### Crystals that contain cadmium and their computed effective hole mass, band gap and effective electron mass

Here we have 12 crystals that contain cadmium. Their effective hole mass, band gap and effective electron mass were computed with PBE+D3, using GPAW 26.7.0. The geometries come from an earlier relaxation with PBEsol. The mean atomic mass column is not a result of the calculations but follows from the formula.

| crystal | structure | hole mass (mₑ) | band gap (eV) | electron mass (mₑ) | mean atomic mass (u) |
|---|---|---|---|---|---|
| Mg4ZnCdO6 | P1 | 1.15 | 2.01 | 0.29 | 30.92 |
| Mg3Zn2CdO6 | P1 | 0.94 | 1.65 | 0.26 | 34.34 |
| Zn2Cd2SeS3 | P3m1 | 0.37 | 0.77 | 0.13 | 66.34 |
| CdS | wurtzite | 0.35 | 1.22 | 0.13 | 72.23 |
| Zn3CdSeS3 | R3m | 0.34 | 1.55 | 0.15 | 60.46 |
| Cd4SeS3 | P3m1 | 0.31 | 0.80 | 0.11 | 78.10 |
| Cd4SeS3 | Pm | 0.30 | 0.98 | 0.11 | 78.10 |
| MgCdTe2 | R3m | 0.26 | 1.37 | 0.11 | 97.98 |
| Cd4TeS3 | Cm | 0.26 | 0.48 | 0.10 | 84.18 |
| CdTe | wurtzite | 0.19 | 0.81 | 0.07 | 120.00 |
| Cd4Te3S | Cm | 0.18 | 0.47 | 0.07 | 108.06 |
| ZnCdTe2 | R3m | 0.18 | 0.84 | 0.08 | 108.25 |

- A mean effective electron mass of 0.22 mₑ holds for the 3 crystals that contain magnesium, while the rest average 0.11 mₑ.
- The effective electron mass and the mean atomic mass tend to move in opposite directions: where the effective electron mass is larger, the mean atomic mass is mostly lower.
- Look at MgCdTe2 and Cd4TeS3 to see that the rule is not strict: MgCdTe2 has a larger effective electron mass (0.11 mₑ against 0.10 mₑ), but a higher mean atomic mass (97.98 u against 84.18 u).

Not every crystal in this list is known to be makeable, and some exist only on paper. Calculations of this kind cannot settle that.